**Computed gap between filled and empty levels and distance to the site's neighbours for point defects in crystals that contain magnesium**

The table lists the gap between filled and empty levels and distance to the site's neighbours of 10 point defects in crystals that contain magnesium, calculated with r2SCAN in the unnamed plane-wave code.

```json
[
  {"crystal": "MgSiP2", "crystal structure": "I-42d", "defect": "S-doped, cell of 40 atoms", "gap between filled and empty levels (eV)": 0.000, "mean distance to neighbours (Å)": 2.32},
  {"crystal": "MgZn7O8", "crystal structure": "P3m1", "defect": "F-doped, cell of 48 atoms", "gap between filled and empty levels (eV)": 0.000, "mean distance to neighbours (Å)": 2.17},
  {"crystal": "Mg2Mo3O8", "crystal structure": "P6_3mc", "defect": "Bi-doped, cell of 26 atoms", "gap between filled and empty levels (eV)": 0.000, "mean distance to neighbours (Å)": 2.26},
  {"crystal": "Mg2InAgS4", "crystal structure": "I-42m", "defect": "5% Bi", "gap between filled and empty levels (eV)": 0.730, "mean distance to neighbours (Å)": 2.83},
  {"crystal": "Mg2ZnSe2S", "crystal structure": "Cmc2_1", "defect": "As-doped, cell of 48 atoms", "gap between filled and empty levels (eV)": 0.747, "mean distance to neighbours (Å)": 2.58},
  {"crystal": "MgHgS2", "crystal structure": "Cm", "defect": "Cd-doped, cell of 32 atoms", "gap between filled and empty levels (eV)": 1.387, "mean distance to neighbours (Å)": 2.54},
  {"crystal": "MgSiN2", "crystal structure": "Pna2_1", "defect": "Cl-doped, cell of 32 atoms", "gap between filled and empty levels (eV)": 1.499, "mean distance to neighbours (Å)": 2.28},
  {"crystal": "Mg2PN3", "crystal structure": "Cmc2_1", "defect": "Mn-doped, cell of 48 atoms", "gap between filled and empty levels (eV)": 2.885, "mean distance to neighbours (Å)": 2.12},
  {"crystal": "MgGeN2", "crystal structure": "Pna2_1", "defect": "Sn-doped, cell of 32 atoms", "gap between filled and empty levels (eV)": 3.018, "mean distance to neighbours (Å)": 2.04},
  {"crystal": "MgSe", "crystal structure": "wurtzite", "defect": "2.78% S", "gap between filled and empty levels (eV)": 3.363, "mean distance to neighbours (Å)": 2.48}
]
```

The distance to the site's neighbours hardly separates Bi-doped Mg2Mo3O8 (2.26 Å) from Cl-doped MgSiN2 (2.28 Å), while the gap between filled and empty levels does: 0.000 eV against 1.499 eV. We find no clear link between the distance to the site's neighbours and the gap between filled and empty levels in this set.